For 13 point defects in crystals that contain nitrogen we calculated the maximum atomic spin moment and maximum gap near the Fermi level with PBE0 in VASP 6.6.1, and the results are in the table below. Before these calculations, all structures were relaxed with PBE.

| crystal | crystal structure | defect | max. spin moment of an atom (μB) | max. gap near the Fermi level (eV) |
|---|---|---|---|---|
| Al4GaN5 | C2/m | N interstitial, cell of 31 atoms | 0.25 | 2.89 |
| Ga3AlN4 | P3m1 | C-doped, cell of 32 atoms | 0.32 | 2.53 |
| Sc5In2N7 | C2/m | Sc vacancy (site 2 of 3), cell of 41 atoms | 0.27 | 2.00 |
| GaIn3N4 | P3m1 | Ga vacancy, cell of 31 atoms | 0.59 | 1.72 |
| AlBN2 | R3m | B vacancy, cell of 27 atoms | 0.42 | 2.10 |
| NaNO3 | R32 | Si-doped, cell of 45 atoms | 0.30 | 3.74 |
| AlIn2N3 | Cmc2_1 | Al vacancy, cell of 23 atoms | 0.56 | 1.78 |
| GaInN2 | P3m1 | In vacancy (site 2 of 3), cell of 35 atoms | 0.55 | 1.12 |
| Si3Ge3N8 | R3 | N vacancy (next to 3 Si), cell of 27 atoms | 0.10 | 2.11 |
| Li16Nb2N8O | R-3 | Li vacancy (next to 6 Li, 3 N and 1 O), cell of 26 atoms | 0.22 | 3.88 |
| Si3N4 | I-43d | Al-doped, cell of 28 atoms | 0.08 | 5.10 |
| Al4GaInN6 | P3m1 | Hg-doped, cell of 36 atoms | 0.29 | 1.96 |
| GaAlN2 | R-3m | 12.5% C | 0.29 | 1.88 |

Al-doped Si3N4 comes out with the largest maximum gap near the Fermi level, at 5.10 eV, while the In vacancy in GaInN2 has the smallest maximum gap near the Fermi level, at 1.12 eV. On the whole, the maximum atomic spin moment and the maximum gap near the Fermi level move in opposite directions: a larger maximum atomic spin moment tends to come with a smaller maximum gap near the Fermi level. The trend breaks for C-doped Ga3AlN4 and the Sc vacancy in Sc5In2N7. C-doped Ga3AlN4 has a maximum atomic spin moment of 0.32 μB and the Sc vacancy in Sc5In2N7 one of 0.27 μB, yet the maximum gap near the Fermi level is 2.53 eV for C-doped Ga3AlN4 and 2.00 eV for the Sc vacancy in Sc5In2N7, so larger for C-doped Ga3AlN4. The mean maximum gap near the Fermi level is 1.72 eV for the 5 crystals that contain indium and 3.03 eV for all other crystals in the table.